For this report, the band gaps of 9 crystals that contain iodine were calculated with LAK using VASP, and the results are collected in the following table. The crystal structures used here had already been relaxed with PBE before these calculations were carried out. The mean atomic mass is included for comparison, and it is obtained from the chemical formula rather than from the calculations.

| crystal | structure | mean atomic mass (u) | band gap (eV) |
|---|---|---|---|
| KIO4 | F-43m | 38.3 | 2.6 |
| Cs2PtI6 | Fm-3m | 135.8 | 0.9 |
| Cs2HfI6 | Fm-3m | 134.0 | 2.6 |
| Pb2SbI | P4/mmm | 165.8 | 0.0 |
| CsSnI2Cl | Pmmm | 108.2 | 2.1 |
| RbIO4 | F-43m | 46.1 | 2.7 |
| CsRbICl | R3m | 95.2 | 4.0 |
| Ag4I3Cl | Pm-3m | 106.0 | 1.0 |
| Hg2AsI | P3m1 | 150.8 | 0.0 |

Crystals with a larger band gap tend to have a lower mean atomic mass, although this is a general tendency and not a strict rule. When Cs2HfI6 and Ag4I3Cl are compared, the tendency is reversed: Cs2HfI6 has the larger band gap, 2.6 eV against 1.0 eV, yet its mean atomic mass is higher, 134.0 u against 106.0 u. Another case that goes against the trend involves CsRbICl and KIO4, where the band gap of CsRbICl (4.0 eV) is larger than that of KIO4 (2.6 eV), while the mean atomic mass of CsRbICl, at 95.2 u, is higher than that of KIO4, at 38.3 u.